# Sheets that contain titanium and their mean nearest-neighbour distance and work function

The table lists 9 sheets that contain titanium. For each, it gives the mean nearest-neighbour distance and work function. All values were calculated with rev-vdW-DF2 in CP2K.

```
crystal            form  mean nearest-neighbour distance (Å)  work function (eV)
TiSnS4     single layer                                 2.48               6.430
TiSnSe2S2  single layer                                 2.54               6.046
TiS2       single layer                                 2.42               5.952
TiReSe4    single layer                                 2.53               5.332
Hf3TiTe8       3 layers                                 2.85               5.013
Ti2W2Te7S  single layer                                 2.68               4.902
ZrTiPTe2   single layer                                 2.67               4.553
HfTiPTe2   single layer                                 2.66               4.521
TiSnPTe2   single layer                                 2.73               4.301
```

The mean nearest-neighbour distance tends to go against the work function. Crystals whose work function is larger mostly have a mean nearest-neighbour distance that is smaller. An exception is Hf3TiTe8 compared with HfTiPTe2. Its work function is larger: 5.013 eV versus 4.521 eV. Its mean nearest-neighbour distance is larger: 2.85 Å versus 2.66 Å.

The top value of the work function belongs to TiSnS4: 6.430 eV. The bottom value belongs to TiSnPTe2: 4.301 eV. Split the table into two groups. The 5 crystals that contain tellurium have a mean work function of 4.658 eV. The rest average 5.940 eV.